Minimum direct gap, surface energy, electron affinity and ionisation energy of films that contain scandium

We calculated the minimum direct gap, surface energy, electron affinity and ionisation energy of 14 films that contain scandium with r2SCAN+D3(BJ)-ATM, using the unnamed code, and collected the results in the table.

```json
[
  {"crystal": "Sc2TaNbO8(010)", "crystal structure": "Cmmm", "film": "6.9 Å", "minimum direct gap (eV)": 3.726, "surface energy (J/m²)": 0.64, "electron affinity (eV)": 3.8, "ionisation energy (eV)": 7.3},
  {"crystal": "ScVO4(001)", "crystal structure": "I4_1/a", "film": "10.6 Å", "minimum direct gap (eV)": 2.781, "surface energy (J/m²)": 0.86, "electron affinity (eV)": 5.3, "ionisation energy (eV)": 8.1},
  {"crystal": "ScIn2Cu3O6(010)", "crystal structure": "C2/m", "film": "4.9 Å", "minimum direct gap (eV)": 0.970, "surface energy (J/m²)": 1.25, "electron affinity (eV)": 3.6, "ionisation energy (eV)": 4.5},
  {"crystal": "YSc2N3(001)", "crystal structure": "Cmcm", "film": "4.7 Å", "minimum direct gap (eV)": 1.044, "surface energy (J/m²)": 1.29, "electron affinity (eV)": 2.1, "ionisation energy (eV)": 3.2},
  {"crystal": "ScAlN2(110)", "crystal structure": "P4/mmm", "film": "10.7 Å", "minimum direct gap (eV)": 1.732, "surface energy (J/m²)": 1.32, "electron affinity (eV)": 2.0, "ionisation energy (eV)": 3.7},
  {"crystal": "Sc4InN5(110)", "crystal structure": "I4/mmm", "film": "4.5 Å", "minimum direct gap (eV)": 1.482, "surface energy (J/m²)": 1.42, "electron affinity (eV)": 2.3, "ionisation energy (eV)": 3.8},
  {"crystal": "Sc3InN4(110)", "crystal structure": "P4/mmm", "film": "6.8 Å", "minimum direct gap (eV)": 1.599, "surface energy (J/m²)": 1.43, "electron affinity (eV)": 2.4, "ionisation energy (eV)": 4.0},
  {"crystal": "ScHfTaO6(100)", "crystal structure": "P4_2nm", "film": "4.8 Å", "minimum direct gap (eV)": 4.579, "surface energy (J/m²)": 1.43, "electron affinity (eV)": 3.5, "ionisation energy (eV)": 8.0},
  {"crystal": "CuScO2(11-20)", "crystal structure": "R-3m", "film": "4.8 Å", "minimum direct gap (eV)": 2.382, "surface energy (J/m²)": 1.46, "electron affinity (eV)": 1.7, "ionisation energy (eV)": 4.1},
  {"crystal": "LaScO3(001)", "crystal structure": "Pnma", "film": "11.3 Å", "minimum direct gap (eV)": 4.139, "surface energy (J/m²)": 1.47, "electron affinity (eV)": 1.7, "ionisation energy (eV)": 5.8},
  {"crystal": "ScN(001)", "crystal structure": "rock salt", "film": "15.8 Å", "minimum direct gap (eV)": 0.313, "surface energy (J/m²)": 1.58, "electron affinity (eV)": 3.4, "ionisation energy (eV)": 3.7},
  {"crystal": "Sc6TeO12(10-11)", "crystal structure": "R-3", "film": "11.8 Å", "minimum direct gap (eV)": 3.559, "surface energy (J/m²)": 1.74, "electron affinity (eV)": 2.9, "ionisation energy (eV)": 6.4},
  {"crystal": "ScInN2(11-20)", "crystal structure": "P3m1", "film": "7.1 Å", "minimum direct gap (eV)": 1.779, "surface energy (J/m²)": 1.76, "electron affinity (eV)": 3.1, "ionisation energy (eV)": 4.7},
  {"crystal": "Y2ScInN4(010)", "crystal structure": "C2/m", "film": "8.4 Å", "minimum direct gap (eV)": 0.655, "surface energy (J/m²)": 2.55, "electron affinity (eV)": 2.9, "ionisation energy (eV)": 3.5}
]
```

- The largest minimum direct gap in the table belongs to ScHfTaO6(100) (4.579 eV), the smallest to ScN(001) (0.313 eV).
- Compare the minimum direct gap and ionisation energy columns: a larger minimum direct gap tends to go with a higher ionisation energy.
- ScIn2Cu3O6(010) and ScAlN2(110) break the rule: ScAlN2(110) has a larger minimum direct gap (1.732 eV against 0.970 eV) and still a lower ionisation energy (3.7 eV against 4.5 eV).